We calculate the electron affinity, ionisation energy and minimum direct gap of 10 films with (11-20) faces that contain arsenic with PBEsol, using Quantum ESPRESSO, and collect the results in the table below. The crystal structures stem from an earlier relaxation with PBE.

| crystal | crystal structure | film | electron affinity (eV) | ionisation energy (eV) | minimum direct gap (eV) |
|---|---|---|---|---|---|
| Al2AsP(11-20) | R3m | 6.0 Å | 5.157 | 5.459 | 0.3 |
| AlGaAsN(11-20) | P3m1 | 7.2 Å | 4.601 | 5.063 | 0.5 |
| Al5B5Sb2As8(11-20) | – | 9 Å, Sb at the surface | 4.397 | 4.779 | 0.8 |
| Al5B5As8P2(11-20) | – | 9 Å, P at the surface | 4.654 | 5.000 | 0.8 |
| AlB2AsP2(11-20) | P3m1 | 7.0 Å | 4.702 | 5.414 | 0.8 |
| AlBAs2(11-20) | – | 9 Å, As at the surface | 4.564 | 4.955 | 0.8 |
| Al2BAs3(11-20) | P3m1 | 7.7 Å | 4.392 | 5.201 | 0.9 |
| AlAs(11-20) | wurtzite | 8.1 Å | 3.853 | 5.535 | 1.7 |
| Al2Ga2InAs5(11-20) | R3m | 4.1 Å | 3.702 | 5.395 | 1.8 |
| GaInAsP(11-20) | P3m1 | 4.1 Å | 3.726 | 5.576 | 1.9 |

Crystals with a larger minimum direct gap mostly have a smaller electron affinity. A case that does not fit is the comparison of AlB2AsP2(11-20) (minimum direct gap 0.8 eV, electron affinity 4.702 eV) with AlGaAsN(11-20) (minimum direct gap 0.5 eV, electron affinity 4.601 eV), where the larger minimum direct gap is accompanied by a larger electron affinity.